Band gaps of crystals that contain cadmium

For 8 crystals that contain cadmium, the band gaps given here were computed at the LDA level using FLEUR. Before these calculations, all structures were relaxed with PBE+D3(BJ). The mean atomic mass requires no calculation beyond the chemical formula of each crystal.

\begin{tabular}{lrr}
\hline
crystal & band gap (eV) & mean atomic mass (u) \\
\hline
CdTe (P3m1) & 0.515 & 120.00 \\
Cd2AsBr (R3m) & 0.000 & 94.91 \\
CdTe (NiAs type) & 0.000 & 120.00 \\
CdSnS3 (R3m) & 0.000 & 65.46 \\
Cd3SeS2 (C2) & 0.413 & 80.05 \\
Cd2Bi2BrClO4 (Pm) & 2.633 & 82.21 \\
CdS (WC type) & 0.000 & 72.23 \\
CdCl2 (P-4m2) & 2.600 & 61.10 \\
\hline
\end{tabular}

Of the crystals in the table, 3 contain sulfur. Their mean band gap is 0.138 eV, while that of the rest is 1.150 eV. Within this table, knowing the mean atomic mass of a crystal gives little indication of its band gap.